## A table of maximum shift of a host atom and maximum gap near the Fermi level for nitrogen interstitials

Here are 8 nitrogen interstitials, each with its maximum shift of a host atom and maximum gap near the Fermi level as calculated with PBEsol in Quantum ESPRESSO 7.5.

```
crystal  crystal structure                            defect  max. shift of a host atom (Å)  max. gap near the Fermi level (eV)
Ge3N4                 P31c  N interstitial, cell of 29 atoms                           0.58                                0.68
Al2GaN3              P-3m1  N interstitial, cell of 25 atoms                           0.58                                2.40
AlN               wurtzite  N interstitial, cell of 37 atoms                           0.62                                2.02
GaN               wurtzite  N interstitial, cell of 37 atoms                           0.76                                0.41
Sn3N4               P6_3/m  N interstitial, cell of 29 atoms                           2.66                                0.41
InAlN2                P3m1  N interstitial, cell of 37 atoms                           0.72                                0.43
Si3N4                 P31c  N interstitial, cell of 29 atoms                           0.44                                2.52
Hf3N4                I-43d  N interstitial, cell of 29 atoms                           0.55                                0.91
```

Ordering the crystals by rising maximum shift of a host atom puts them roughly in order of falling maximum gap near the Fermi level. The tendency does not hold for the N interstitial in Al2GaN3 and the N interstitial in Hf3N4. With 0.58 Å, the N interstitial in Al2GaN3 has a larger maximum shift of a host atom than the N interstitial in Hf3N4 (0.55 Å), while its maximum gap near the Fermi level, 2.40 eV, is larger than that of the N interstitial in Hf3N4 (0.91 eV).